**A table of change in volume per atom and distance to the site's neighbours for point defects in crystals that contain gallium**

The table lists change in volume per atom and distance to the site's neighbours for 10 point defects in crystals that contain gallium. All values were obtained from PBEsol calculations in GPAW.

```
crystal,crystal structure,defect,change in volume (%),mean distance to neighbours (Å)
GaCuSe2,I-42d,"Mn-doped, −1.6% biaxial strain in the (001) plane, cell of 32 atoms",0.968,2.423
AlGaBiAs,I2_12_12_1,"25% Si, +2% biaxial strain in the (001) plane",-0.697,2.575
GaInAs2,P-4m2,"Cd-doped, cell of 32 atoms",0.818,2.601
AlGaSbAs,P3m1,"Cd-doped, cell of 48 atoms",0.444,2.677
GaIn3SbAs3,Pmm2,"8.33% Te, +1% biaxial strain in the (001) plane",1.405,2.828
GaB2As3,P3m1,"Cd-doped, cell of 48 atoms",2.544,2.470
LiGaTe2,I-42d,"Cd-doped, cell of 40 atoms",0.466,2.780
GaAs,zinc blende,3.7% Ge,0.762,2.492
Ga3Sb2As,Pm,"Ti-doped, cell of 24 atoms",0.758,2.650
Li2GaAu,F-43m,"Cd-doped, cell of 32 atoms",1.488,2.730
```

In this set, change in volume per atom and distance to the site's neighbours appear unrelated.